**Zirconium-doped crystals: change in volume per atom and distance to the site's neighbours**

This entry records calculated change in volume per atom and distance to the site's neighbours for 12 zirconium-doped crystals. All values were obtained with PET-OMat-S as implemented in UPET.

| crystal | crystal structure | defect | change in volume (%) | mean distance to neighbours (Å) |
|---|---|---|---|---|
| BaTiO3 | Cmm2 | Zr-doped, +3% biaxial strain in the (110) plane, cell of 30 atoms | 1.09 | 2.00 |
| TiSi2C3 | P3m1 | Zr-doped, cell of 48 atoms | 1.12 | 2.12 |
| La4Ti3O12 | R-3 | Zr-doped, cell of 38 atoms | -1.46 | 2.16 |
| NbSiC2 | P3m1 | Zr-doped, cell of 32 atoms | 0.94 | 2.17 |
| VC | rock salt | Zr-doped, cell of 32 atoms | 2.77 | 2.18 |
| Sc5InN6 | P-3m1 | Zr-doped, cell of 36 atoms | 0.30 | 2.25 |
| HfCoSi | half-Heusler | Zr-doped, cell of 24 atoms | 0.17 | 2.52 |
| LuNiSb | half-Heusler | Zr-doped, cell of 24 atoms | -0.71 | 2.64 |
| HfTi2Pt4Sb4 | I-42m | Zr-doped, cell of 44 atoms | 0.70 | 2.73 |
| Ti7NbSi8 | Pmmm | Zr-doped, cell of 32 atoms | 2.29 | 2.90 |
| Nb3Ir | Pm-3n | Zr-doped, cell of 32 atoms | 0.57 | 3.03 |
| Ti5Nb | P6/mmm | Zr-doped, cell of 36 atoms | 0.98 | 3.04 |

For these crystals, knowing the distance to the site's neighbours gives little indication of the change in volume per atom. A similar distance to the site's neighbours does not imply a similar change in volume per atom: Zr-doped NbSiC2 (2.17 Å) and Zr-doped VC (2.18 Å) have values of the change in volume per atom of 0.94 % and 2.77 %.